**Calculation results for crystals that contain arsenic, elastic constant C13 and Young's modulus**

The table lists the elastic constant C13 and Young's modulus of 12 crystals that contain arsenic. All values were calculated with PET-OMAD-S in UPET. Not every crystal here is known to be makeable. Some exist only on paper. Calculations like these cannot settle that.

| crystal | C13 (GPa) | Young's modulus (GPa) |
|---|---|---|
| B5As2P2N (R3m) | 59 | 218.7 |
| Al3AsN2 (I-4m2) | 117 | 141.9 |
| Ga4AsP3 (P-4m2) | 55 | 108.8 |
| Ga5As2PN2 (R3m) | 54 | 105.0 |
| Al2InAsP2 (P3m1) | 41 | 87.5 |
| CdSiAs2 (I-42d) | 51 | 80.8 |
| GaIn3As2N2 (P-4m2) | 72 | 79.8 |
| Ga2InAsP2 (P4mm) | 32 | 78.3 |
| LuAl2InAs4 (P4/mmm) | 37 | 72.6 |
| AlIn6As7 (I-4m2) | 44 | 67.8 |
| GaIn4As5 (R3m) | 31 | 66.7 |
| SrAs2S6 (P-31m) | 30 | 45.4 |

Crystals with a higher Young's modulus mostly have a higher elastic constant C13 as well. Ga5As2PN2 and GaIn3As2N2 break the tendency. With 105.0 GPa, the Young's modulus of Ga5As2PN2 is higher than the 79.8 GPa of GaIn3As2N2. Its elastic constant C13, 54 GPa, is lower than the 72 GPa of GaIn3As2N2.

The tendency fails for Ga2InAsP2 and AlIn6As7 too. With 78.3 GPa against 67.8 GPa, Ga2InAsP2 has the higher Young's modulus. Its elastic constant C13, 32 GPa, is lower than the 44 GPa found for AlIn6As7. B5As2P2N has the highest Young's modulus in the table, at 218.7 GPa. SrAs2S6 has the lowest, at 45.4 GPa.